## Point defects in crystals that contain gold: calculated defect formation energy, outward shift of the neighbours and maximum shift of a host atom

The defect formation energy, outward shift of the neighbours and maximum shift of a host atom of 13 point defects in crystals that contain gold are tabulated below. I obtained them from calculations with PET-MAD-S 1.6, carried out in UPET 0.3.1.

| crystal | crystal structure | defect | defect formation energy (eV) | mean outward shift of neighbours (Å) | max. shift of a host atom (Å) |
|---|---|---|---|---|---|
| La2Au5Pd5 | P-3m1 | La vacancy, cell of 35 atoms | 4.5 | 0.0 | 0.667 |
| Cs4Au6S5 | P31m | S vacancy (3-fold site), cell of 29 atoms | 1.9 | -0.3 | 0.516 |
| CdAuSb | half-Heusler | Sb vacancy, cell of 23 atoms | 0.8 | 0.1 | 0.183 |
| BeAu | P2_13 | Be-on-Au antisite, cell of 32 atoms | 0.7 | 0.0 | 0.171 |
| AuSnAs | C2 | As-on-Au antisite, cell of 36 atoms | 1.1 | 0.0 | 0.158 |
| Al4CuAu | Cccm | Al-on-Cu antisite, cell of 36 atoms | 0.8 | 0.1 | 0.143 |
| In2Au2BiSb | P-4m2 | In vacancy (site 2 of 2), cell of 23 atoms | 0.9 | 0.1 | 0.135 |
| Ag2AuIr | Pmm2 | Ir-on-Au antisite, cell of 32 atoms | 0.5 | 0.0 | 0.096 |
| SrAu5 | P6/mmm | Au vacancy (8-fold site), cell of 53 atoms | 0.7 | -0.1 | 0.085 |
| LiZn2Au | Heusler | Au-on-Li antisite, cell of 32 atoms | 0.6 | 0.0 | 0.071 |
| Ag6AuPd | P4/mmm | Pd-on-Au antisite, cell of 32 atoms | 0.0 | 0.0 | 0.029 |
| AuPd2 | Immm | Pd-on-Au antisite, cell of 27 atoms | 0.3 | 0.0 | 0.028 |
| In2Ag3Au3 | Pmm2 | Ag-on-Au antisite (next to 6 Ag and 6 Au), cell of 32 atoms | 0.0 | 0.0 | 0.016 |

- I see a tendency for the defect formation energy to follow the maximum shift of a host atom: where the maximum shift of a host atom is larger, the defect formation energy is mostly higher too.
- Not every crystal fits. Compared with the In vacancy in In2Au2BiSb, the Be-on-Au antisite in BeAu has a larger maximum shift of a host atom (0.171 Å versus 0.135 Å) but a lower defect formation energy (0.7 eV versus 0.9 eV).
- I split the table into the 3 crystals that contain silver and the remainder. The mean defect formation energy is 0.2 eV in the first group and 1.2 eV in the second.

All defects here are neutral. Their energies refer to atoms exchanged with the pure elements.